Table of maximum gap near the Fermi level, distance to the site's neighbours and change in volume per atom for point defects in crystals that contain lead

We calculate the maximum gap near the Fermi level, distance to the site's neighbours and change in volume per atom of 13 point defects in crystals that contain lead with r2SCAN, using the unnamed code, and collect the results in the table below.

| crystal | crystal structure | defect | max. gap near the Fermi level (eV) | mean distance to neighbours (Å) | change in volume (%) |
|---|---|---|---|---|---|
| Pb3O4 | Pbam | Al-doped, cell of 28 atoms | 1.090 | 1.99 | -4.70 |
| PbTiO3 | P4mm | Sb-doped, +2% biaxial strain in the (001) plane, cell of 40 atoms | 2.366 | 1.99 | -1.02 |
| ScTaPb2O6 | Amm2 | In-doped, cell of 30 atoms | 1.093 | 2.23 | -0.14 |
| Ti3PbO7 | P2_1/m | Sb-doped, cell of 44 atoms | 2.461 | 2.28 | -0.81 |
| ZrTiPb2O6 | P4mm | In-doped, cell of 30 atoms | 0.876 | 2.29 | -0.08 |
| CaHf2PbO6 | Imm2 | La-doped, cell of 40 atoms | 3.796 | 2.48 | 1.13 |
| PbS | rock salt | 12.5% Mg | 0.628 | 2.79 | -3.92 |
| Pb3SeS2 | P-1 | P-doped, cell of 36 atoms | 0.567 | 2.92 | -0.84 |
| Pb7Te2S5 | C2/m | Sb-doped, cell of 28 atoms | 0.874 | 2.97 | 0.99 |
| Pb7Se2S5 | P-1 | Au-doped, cell of 28 atoms | 0.738 | 2.98 | -1.38 |
| SnPbTeS | R3m | In-doped, cell of 28 atoms | 0.306 | 2.98 | -2.91 |
| Pb2Bi2Te5 | Cm | Sn-doped, cell of 36 atoms | 0.207 | 3.15 | -0.66 |
| PbSe | rock salt | I-doped, cell of 32 atoms | 0.624 | 3.30 | 1.83 |

The table shows a tendency for distance to the site's neighbours to fall where maximum gap near the Fermi level rises. One departure is seen for La-doped CaHf2PbO6, whose maximum gap near the Fermi level of 3.796 eV is larger than the 1.090 eV of Al-doped Pb3O4, while its distance to the site's neighbours of 2.48 Å is larger than the 1.99 Å of Al-doped Pb3O4. The tendency also fails for Au-doped Pb7Se2S5 and P-doped Pb3SeS2. Au-doped Pb7Se2S5 reaches a larger maximum gap near the Fermi level than P-doped Pb3SeS2, 0.738 eV against 0.567 eV, and still ends up with a larger distance to the site's neighbours: 2.98 Å compared with 2.92 Å. The 6 crystals that contain oxygen have a mean distance to the site's neighbours of 2.21 Å, the others one of 3.01 Å.